### Tabulated density, formation energy and volume per atom of crystals that contain oxygen

For 15 crystals that contain oxygen, the density, formation energy and volume per atom were calculated with MACE-MPA-0 in MACE. The values are collected in the following table. The mean atomic mass follows from the chemical formula, so it does not depend on the calculations.

```
crystal             mean atomic mass (u)  density (g/cm³)  formation energy (eV/atom)  volume per atom (Å³)
CsBiO2 (C2/c)                         93            5.899                       -1.48                 26.31
GeSnO4 (P321)                         43            3.339                       -1.59                 21.16
Zn2SiO4 (Pbam)                        32            5.545                       -2.00                  9.53
Sr2ZnOsO6 (Fm-3m)                     53            6.766                       -2.05                 12.93
RbYSO (Pmm2)                          56            3.248                       -2.12                 28.43
Ta3SnO6 (P6_3/mcm)                    76            8.701                       -2.24                 14.46
ScBiO3 (Pmm2)                         60            6.405                       -2.37                 15.66
TaSbO4 (Pnna)                         61            7.110                       -2.42                 14.27
LaAl2SbO6 (P4/mmm)                    41            6.236                       -2.72                 10.93
Ca3MgO4 (Pmmm)                        26            3.307                       -2.96                 13.09
ZrTiSi2O8 (P1)                        27            2.169                       -3.07                 20.62
MgHfAl2O6 (R32)                       35            6.080                       -3.11                  9.63
LaLuMgO4 (I4mm)                       57            7.495                       -3.25                 12.73
La2ScAlO6 (Fm-3m)                     45            6.102                       -3.50                 12.13
Sc2O3 (Ia-3)                          28            3.758                       -3.71                 12.19
```

The density ranges from 2.169 g/cm³ for ZrTiSi2O8 to 8.701 g/cm³ for Ta3SnO6. For most pairs of crystals, the one with the higher mean atomic mass also has the higher density. The trend does not hold for CsBiO2 and Sr2ZnOsO6. Although the mean atomic mass of CsBiO2 is higher, at 93 u compared with 53 u, its density is lower: 5.899 g/cm³ against 6.766 g/cm³. CsBiO2 is less dense than Sr2ZnOsO6 even though its atoms are heavier. The reason is that they occupy more room, 26.31 Å³ per atom against 12.93 Å³ for Sr2ZnOsO6.